**Outward shift of the neighbours, defect formation energy and maximum shift of a host atom of point defects in crystals that contain phosphorus**

The outward shift of the neighbours, defect formation energy and maximum shift of a host atom shown for these 7 point defects in crystals that contain phosphorus are calculated values, obtained with PBEsol in the unnamed plane-wave code.

| crystal | crystal structure | defect | mean outward shift of neighbours (Å) | defect formation energy (eV) | max. shift of a host atom (Å) |
|---|---|---|---|---|---|
| AlInP2 | Pmc2_1 | Al-on-In antisite, cell of 32 atoms | -0.14 | -0.684 | 0.14 |
| In4As2PN | R3m | P vacancy, cell of 31 atoms | -0.20 | 1.806 | 0.83 |
| AlIn4As2P3 | R3m | P vacancy (next to 4 In), cell of 29 atoms | -0.33 | 2.209 | 0.61 |
| Al2AsP | P3m1 | P-on-Al antisite (site 3 of 6), cell of 48 atoms | -0.01 | 2.433 | 0.11 |
| HfP | P6_3/mmc | Hf vacancy, cell of 31 atoms | -0.07 | 3.645 | 0.12 |
| NiAsP | Pca2_1 | Ni vacancy, cell of 23 atoms | -0.06 | 3.649 | 0.15 |
| NaLiAsPN4 | I-4 | Li vacancy, cell of 31 atoms | 0.08 | 4.112 | 0.09 |

As a rule, though not without exceptions, the outward shift of the neighbours is smaller where the maximum shift of a host atom is larger. One pair that goes against it is the P vacancy in In4As2PN and the P vacancy in AlIn4As2P3. Although the P vacancy in In4As2PN has the larger maximum shift of a host atom, 0.83 Å compared with 0.61 Å, its outward shift of the neighbours of -0.20 Å is larger than the -0.33 Å of the P vacancy in AlIn4As2P3. No other crystal in the table reaches the maximum shift of a host atom of the P vacancy in In4As2PN, 0.83 Å, and none falls below that of the Li vacancy in NaLiAsPN4, 0.09 Å. A mean maximum shift of a host atom of 0.53 Å for the 3 crystals that contain indium stands against 0.12 Å for all the others. All defects here carry no charge. Their energies assume that atoms are exchanged with the pure elements.